The band gaps in this table were calculated for 11 crystals that contain iodine with LDA. The calculations were run in GPAW. All structures used here had first been relaxed with rVV10. Unlike the other columns, the mean atomic mass comes from the formula alone and not from the calculations.

| crystal | structure | band gap (eV) | mean atomic mass (u) |
|---|---|---|---|
| GeH9C3I | P2_1/m | 3.812 | 17.47 |
| SnH9C3I | P2_1/m | 3.396 | 20.77 |
| PbH9C3I | P2_1/m | 2.784 | 27.09 |
| InBiI2Br4 | P1 | 1.771 | 112.15 |
| GeSnI4 | P2/m | 1.587 | 116.49 |
| LuPbAsI2 | P-6m2 | 0.837 | 142.18 |
| ScPbAsI2 | P-6m2 | 0.761 | 116.18 |
| YPbAsI2 | P-6m2 | 0.662 | 124.97 |
| CoI2 | C2/m | 0.000 | 104.24 |
| Ga2BiI | P3m1 | 0.000 | 118.83 |
| PbBiAsI2 | P-6m2 | 0.000 | 148.98 |

The series GeH9C3I 3.812 eV, SnH9C3I 3.396 eV, PbH9C3I 2.784 eV replaces one element by the next heavier one in its group, and the band gap decreases each time. As a rule, though with some exceptions, the crystals with the larger band gaps have the lower mean atomic masses. Not every pair follows the pattern. For LuPbAsI2 and CoI2, the band gaps are 0.837 eV and 0.000 eV, so LuPbAsI2 has the larger band gap, yet the mean atomic masses are 142.18 u and 104.24 u, and the mean atomic mass of LuPbAsI2 is the higher one.